# Films with (10-10) faces compared by surface energy and mean nearest-neighbour distance

The table below gives the surface energy and mean nearest-neighbour distance of 13 films with (10-10) faces, calculated with Stillinger-Weber in LAMMPS.

```
crystal               crystal structure    film  surface energy (J/m²)  mean nearest-neighbour distance (Å)
ZnTe(10-10)                    wurtzite  11.3 Å                   0.62                                 2.64
HgSe(10-10)                    wurtzite  15.1 Å                   0.46                                 2.63
CdSe(10-10)                    wurtzite  15.2 Å                   0.68                                 2.62
Cd6TeSe2S3(10-10)                  P31m   6.5 Å                   0.80                                 2.56
HgS(10-10)                     wurtzite  14.4 Å                   0.57                                 2.54
CdS(10-10)                     wurtzite  18.1 Å                   0.80                                 2.53
Zn3Cd3TeSe3S2(10-10)               P31m  18.9 Å                   0.86                                 2.47
Zn2CdHg3Se3S3(10-10)               P31m   6.2 Å                   0.78                                 2.45
ZnSe(10-10)                      P6_3mc  10.3 Å                   0.82                                 2.45
Zn3Se2S(10-10)                   P6_3mc  10.3 Å                   0.87                                 2.40
Zn2SeS(10-10)                    P6_3mc   6.7 Å                   0.90                                 2.38
ZnS(10-10)                     wurtzite   6.7 Å                   1.03                                 2.34
GaN(10-10)                     wurtzite  11.2 Å                   2.09                                 1.95
```

A higher surface energy usually goes with a smaller mean nearest-neighbour distance in this table. This is a tendency, and it has exceptions. CdSe(10-10) and HgS(10-10) run against this: CdSe(10-10) has the higher surface energy (0.68 J/m² against 0.57 J/m²), yet its mean nearest-neighbour distance is larger (2.62 Å against 2.54 Å). Of all the crystals listed, GaN(10-10) has the highest surface energy (2.09 J/m²) and HgSe(10-10) the lowest (0.46 J/m²). The mean surface energy is 0.60 J/m² for the 3 crystals that contain mercury and 0.95 J/m² for all the others.